Calculated values of the mean nearest-neighbour distance and energy above the bulk are presented for 11 sheets that contain indium. The calculations were carried out with SevenNet at the SevenNet-0+D3(BJ) level.

```
crystal               form  mean nearest-neighbour distance (Å)  energy above the bulk (J/m²)
GaInTeSe      single layer                                 2.63                         0.454
InSb3Te5Se    single layer                                 2.95                         0.419
InBi2SbTe4S2      2 layers                                 2.87                         0.409
InTe              2 layers                                 2.83                         0.337
In2TeSe       single layer                                 2.76                         0.317
GaInTe2       single layer                                 2.69                         0.314
GaInSe2           3 layers                                 2.57                         0.306
GaInSeS           4 layers                                 2.50                         0.300
NbInP2Br2         2 layers                                 2.53                         0.296
GaInS2            4 layers                                 2.44                         0.289
In3Se2S       single layer                                 2.60                         0.277
```

GaInTeSe shows the highest energy above the bulk of the set (0.454 J/m²). At the other end lies In3Se2S, with 0.277 J/m². On the whole, the data show a positive tendency, with a larger mean nearest-neighbour distance mostly found alongside a higher energy above the bulk. GaInTeSe and InTe run counter to this tendency. The energy above the bulk of GaInTeSe (0.454 J/m²) exceeds that of InTe (0.337 J/m²), whereas the mean nearest-neighbour distance of GaInTeSe (2.63 Å) is smaller than that of InTe (2.83 Å). A mean energy above the bulk of 0.375 J/m² is obtained for the 6 crystals that contain tellurium, as opposed to 0.294 J/m² for the rest of the set.